## Calculated volume per atom and density of crystals with the rock-salt structure

We calculated the volume per atom and density of 16 crystals with the rock-salt structure with PBE, running the unnamed code, and the values are set out in the table below. The mean atomic mass listed in the table followed from the formula alone, not from the calculations.

```
crystal,mean atomic mass (u),volume per atom (Å³),density (g/cm³)
GaBi,139.35,26.98,8.58
NaCu,43.27,25.51,2.82
CsHf,155.70,44.05,5.87
GdN,85.63,15.48,9.19
ZrS,61.64,17.85,5.73
BC,11.41,5.80,3.27
AgI,117.39,29.19,6.68
HgW,192.22,20.74,15.39
AlCu,45.26,16.11,4.67
SbC,66.89,14.66,7.58
ReP,108.59,14.83,12.16
ZrB,51.02,14.76,5.74
ZnO,40.69,10.15,6.66
BBi,109.89,18.36,9.94
VI,88.92,26.02,5.67
GdB,84.03,19.90,7.01
```

As a tendency, the volume per atom increased along with the mean atomic mass across the table. This did not hold for ReP and NaCu. The mean atomic mass of ReP was higher (108.59 u against 43.27 u), while its volume per atom was smaller (14.83 Å³ against 25.51 Å³). The largest volume per atom in the table was that of CsHf, 44.05 Å³, and the smallest was that of BC, 5.80 Å³.